Crystals of space group P6_3/mmc compared by density and mean nearest-neighbour distance

For 11 crystals of space group P6_3/mmc the table gives density and mean nearest-neighbour distance. The numbers were calculated with PET-OMat-S+D3(BJ), run in UPET. Unlike the other columns, the mean atomic mass is fixed by the formula rather than calculated.

```
crystal  density (g/cm³)  mean nearest-neighbour distance (Å)  mean atomic mass (u)
CaS                  2.2                                2.744                 36.07
LiO                  2.4                                1.786                 11.47
Li3Sb                3.2                                2.630                 35.65
NaNbS2               4.3                                2.564                 45.00
YAlSe3               4.7                                2.575                 70.56
Li3Bi                4.9                                2.689                 57.45
SnC                  5.1                                2.061                 65.36
BaMnO3               5.7                                2.118                 48.05
WMo3S8               5.7                                2.399                 60.68
SrAgAs               6.2                                2.848                 90.14
ScBiO3               6.5                                2.245                 60.39
```

As the density goes up, the mean atomic mass mostly goes up with it. BaMnO3 breaks this: its density is higher than that of YAlSe3, 5.7 g/cm³ against 4.7 g/cm³, yet its mean atomic mass is lower, 48.05 u against 70.56 u. YAlSe3 is less dense than BaMnO3 despite its heavier atoms because they take up more room, 25.1 Å³ per atom against 14.1 Å³. Density is mean atomic mass divided by volume per atom, so the larger volume explains it. The 3 crystals that contain lithium have a mean density of 3.5 g/cm³. For the others it is 5.0 g/cm³. The density spans from CaS, at 2.2 g/cm³, to ScBiO3, at 6.5 g/cm³.